# Crystals that contain carbon, band gaps

Table of band gaps for 6 crystals that contain carbon. The calculations were done in the unnamed plane-wave code with HISS. The structures used here were relaxed with r2SCAN first. Mean atomic mass is worked out from the formula, not computed in the runs.

| crystal | band gap (eV) | mean atomic mass (u) |
|---|---|---|
| SnC7 (P-43m) | 3.03 | 25.35 |
| SiGe2C3 (P3m1) | 2.72 | 34.90 |
| Hf2Ti2C3N (R-3m) | 0.00 | 62.84 |
| SnC (zinc blende) | 2.08 | 65.36 |
| Ta2CN (Cmc2_1) | 0.00 | 96.98 |
| Sn7C (P-43m) | 0.00 | 105.37 |

There is a general tendency for a higher mean atomic mass to come with a smaller band gap. Compare SnC with Hf2Ti2C3N: mean atomic mass is 65.36 u and 62.84 u, band gap is 2.08 eV and 0.00 eV. So SnC has the higher mean atomic mass but the larger band gap.